The 12 selenium vacancies in the following table are characterised by their maximum shift of a host atom and outward shift of the neighbours, each value being the result of a calculation with PET-OMAD-S in UPET.

```
crystal      crystal structure                                                       defect  max. shift of a host atom (Å)  mean outward shift of neighbours (Å)
Zn3Cd3Se5S                P3m1                   Se vacancy (site 4 of 5), cell of 35 atoms                          0.751                                 -0.57
ScBiTeSeS                    –  Se vacancy (next to 2 Bi and 1 Sc), sheet, cell of 19 atoms                          0.354                                 -0.02
CdSe                 rock salt                                 Se vacancy, cell of 31 atoms                          0.103                                  0.10
Zn6Se5S                   P3m1                   Se vacancy (site 5 of 5), cell of 35 atoms                          0.671                                 -0.32
Zn2SeS                     R3m                                 Se vacancy, cell of 27 atoms                          0.616                                 -0.33
SnPbSe2                     Cm                   Se vacancy (site 4 of 6), cell of 23 atoms                          0.261                                 -0.11
Mg4TeSe3                  P3m1                   Se vacancy (site 2 of 3), cell of 31 atoms                          0.554                                 -0.23
Nb2Se3                  P2_1/m                   Se vacancy (5-fold site), cell of 29 atoms                          0.239                                  0.13
Cd7HgTe2Se6               Amm2                   Se vacancy (site 4 of 4), cell of 31 atoms                          0.728                                 -0.29
Cd8Te3Se5                   Cm                   Se vacancy (site 3 of 5), cell of 31 atoms                          0.866                                 -0.27
ZnCd3Se4                 P-43m                                 Se vacancy, cell of 31 atoms                          0.644                                 -0.30
TiSe                      Pnma                                 Se vacancy, cell of 31 atoms                          0.077                                 -0.02
```

The outward shift of the neighbours and the maximum shift of a host atom tend to run in opposite directions: where the outward shift of the neighbours is larger, the maximum shift of a host atom is mostly smaller. The tendency does not hold everywhere. Compared with the Se vacancy in Zn2SeS, the Se vacancy in Cd8Te3Se5 has the larger outward shift of the neighbours (-0.27 Å against -0.33 Å) but a maximum shift of a host atom that is larger, 0.866 Å against 0.616 Å.